## Band gap, ionisation energy and electron affinity: results for films that contain bromine

The table below lists band gap, ionisation energy and electron affinity for 10 films that contain bromine, calculated with PBE in VASP. Before the calculations, each structure was relaxed with PBEsol.

| crystal | crystal structure | film | band gap (eV) | ionisation energy (eV) | electron affinity (eV) |
|---|---|---|---|---|---|
| AgBr(11-20) | wurtzite | 13.1 Å | 1.557 | 6.112 | 4.6 |
| CdSbS2Br(010) | C2/m | 7.8 Å | 1.864 | 6.070 | 4.2 |
| LiAg2Br3(100) | Cmmm | 8.4 Å | 1.002 | 5.003 | 4.0 |
| NaAgBrCl(11-20) | R3m | 8.1 Å | 2.402 | 5.562 | 3.2 |
| CaCdAsBr(11-20) | P-6m2 | 9.6 Å | 1.504 | 4.490 | 3.0 |
| LiCuBrCl(11-20) | P3m1 | 7.8 Å | 2.447 | 5.265 | 2.8 |
| BaBiBrO2(100) | I4mm | 8.1 Å | 2.120 | 4.844 | 2.7 |
| Tl2BrCl(11-20) | R-3m | 9.1 Å | 2.939 | 5.458 | 2.5 |
| Cs2NaBr3(11-20) | P-3m1 | 9.5 Å | 3.883 | 5.506 | 1.6 |
| CsBr(110) | CsCl type | 9.0 Å | 3.880 | 5.151 | 1.3 |

Crystals with a larger band gap mostly have a smaller electron affinity. The tendency does not hold for AgBr(11-20) and LiAg2Br3(100). With band gap values of 1.557 eV and 1.002 eV, the electron affinity of AgBr(11-20) is larger: 4.6 eV against 4.0 eV.

CdSbS2Br(010) and CaCdAsBr(11-20) also break the tendency. CdSbS2Br(010) has the larger band gap of the two, 1.864 eV against 1.504 eV, but its electron affinity of 4.2 eV is larger than the 3.0 eV of CaCdAsBr(11-20). The largest band gap in the table belongs to Cs2NaBr3(11-20) at 3.883 eV, the smallest to LiAg2Br3(100) at 1.002 eV. Of the crystals, 3 contain silver. Their band gap averages 1.654 eV, against 2.662 eV for the remainder.